### Formation energy, bulk modulus, longitudinal speed of sound and Debye temperature of crystals that contain titanium

Here you will find calculated values of the formation energy, bulk modulus, longitudinal speed of sound and Debye temperature for 13 crystals that contain titanium. The calculations were done with SevenNet-l3i5+D3(BJ) in SevenNet.

```
crystal       structure  formation energy (eV/atom)  bulk modulus (GPa)  longitudinal speed of sound (km/s)  elastic Debye temperature (K)
TiSiC2           P6_3mc                      -0.109              165.50                               8.175                          574.8
Ba2HfTiSe6        Fm-3m                      -1.534               66.12                               4.041                          225.3
Ti2N2O           Cmc2_1                      -1.806               67.35                               5.692                          340.0
TiGe2O6              C2                      -2.083               21.97                               3.497                          281.9
TiSnO3             P4mm                      -2.339               68.18                               4.688                          367.8
Ba2TiPbO6         Fm-3m                      -2.488              141.80                               5.872                          452.0
Ti2SiGeO8         I-4m2                      -2.542              246.63                               8.981                          660.4
SrTi2PbO6          Amm2                      -2.801              115.18                               5.568                          453.4
TiSiO4            F-43m                      -2.843              106.51                               8.612                          435.4
ZrHfTiSnO8         C222                      -2.884              174.98                               6.316                          377.1
Ba2Zr2Ti3O12        R-3                      -3.135              117.83                               6.034                          468.7
BaSrZrTiO6        F-43m                      -3.250              163.78                               7.104                          555.2
Ba3HfTi2O9         Amm2                      -3.278              128.10                               5.956                          481.9
```

The bulk modulus and the Debye temperature tend to go together in this table: a higher bulk modulus usually comes with a higher Debye temperature. Not every pair follows the trend. ZrHfTiSnO8, whose bulk modulus is higher than that of Ba2Zr2Ti3O12 (174.98 GPa versus 117.83 GPa), has a Debye temperature of 377.1 K, which is lower than the 468.7 K found for Ba2Zr2Ti3O12. Averaged over the 3 crystals that contain silicon, the bulk modulus is 172.88 GPa. For the remaining crystals the mean is 106.53 GPa.